Table of shear modulus and elastic constant C13 for crystals of four elements

For 13 crystals of four elements, the shear modulus and elastic constant C13 were calculated with MACE-MPA-0 using MACE 0.3.16 and are given below.

```
crystal     structure  shear modulus (GPa)  C13 (GPa)
MnCoTeSe         P3m1                   28      47.94
SrTiRu2Si2       P4mm                   28      48.73
Al4AsP2N          R3m                   35      63.64
AlGa3In4N8       P3m1                   62      75.97
LaScB2O6          R-3                   47      87.63
Eu2TiSnO6      P4/mmm                   91      96.59
Sc2AlInN4        P3m1                   54     107.85
AlGa3In4N8        P-4                   63     109.96
PdPt5Si5Ge       Pmm2                   65     126.54
TaNbGa2Fe4       R-3m                  100     128.75
CoPdRuSi6        I4mm                   32     154.59
Nb6WC2N5         P3m1                  119     207.67
TaNbCrC3         P3m1                  167     210.98
```

The 3 crystals that contain niobium have a mean shear modulus of 129 GPa, against 50 GPa for the remaining ones. Crystals with a higher elastic constant C13 tend to have a higher shear modulus as well. One departure is seen for CoPdRuSi6, whose elastic constant C13 of 154.59 GPa is higher than the 96.59 GPa of Eu2TiSnO6, while its shear modulus of 32 GPa is lower than the 91 GPa of Eu2TiSnO6.